Here we collect calculated values of the volume per atom, minimum direct gap and maximum zone-centre phonon frequency without LO shift for 10 crystals that contain potassium. Every value comes from PBE calculations run in ABINIT.

```
crystal	volume per atom (Å³)	minimum direct gap (eV)	max. phonon at Γ, no LO shift (cm⁻¹)
KBH4 (F-43m)	12.64	6.430	2346.1
KNO3 (R3m)	16.72	3.001	1316.1
KMgH3 (cubic perovskite)	13.03	4.491	1155.9
K2SiF6 (Fm-3m)	15.73	7.235	696.2
KNbSO2 (P4mm)	18.98	1.708	482.2
KH (rock salt)	23.13	3.434	434.4
KYS2 (R-3m)	26.19	3.039	264.3
K5ICl4 (P4/mmm)	35.05	3.797	181.9
K2IBr (P4/mmm)	37.11	3.344	131.0
CsKICl (R3m)	45.06	3.801	110.0
```

As a general trend, a crystal with a larger volume per atom tends to have a lower maximum zone-centre phonon frequency without LO shift. The trend does not hold for KNO3 and KMgH3. Although the volume per atom of KNO3 is larger (16.72 Å³ against 13.03 Å³), its maximum zone-centre phonon frequency without LO shift of 1316.1 cm⁻¹ is higher than the 1155.9 cm⁻¹ of KMgH3. Of the crystals listed, CsKICl has the largest volume per atom (45.06 Å³) and KBH4 the smallest (12.64 Å³).